### Calculated volumes per atom of crystals of space group P1 that contain bromine

For 10 crystals of space group P1 that contain bromine, the volumes per atom were calculated with PBE, using VASP 6.6.1, and the results are collected in the following table. No calculation is needed for the mean atomic mass, which is determined by the formula of each crystal.

```
crystal,volume per atom (Å³),mean atomic mass (u)
TaBr5,47.1,96.75
NaTbBr4,35.0,83.59
KPrBr4,35.0,83.27
ZrBr3,38.4,82.73
RbBr,43.5,82.69
TiBr3,35.2,71.89
Mg2Br3,31.0,57.66
SnH2Br2,32.6,56.11
ScHBr2,27.3,51.44
Be3Br,15.4,26.74
```

The largest volume per atom in the table is found for TaBr5, at 47.1 Å³, and the smallest volume per atom for Be3Br, at 15.4 Å³. The mean atomic mass and the volume per atom are seen to rise together in most cases, so that crystals with a higher mean atomic mass tend to show a larger volume per atom. Exceptions do occur. For NaTbBr4, a mean atomic mass of 83.59 u is found together with a volume per atom of 35.0 Å³, and for RbBr, a mean atomic mass of 82.69 u together with a volume per atom of 43.5 Å³. Thus NaTbBr4 has the higher mean atomic mass, but its volume per atom is smaller.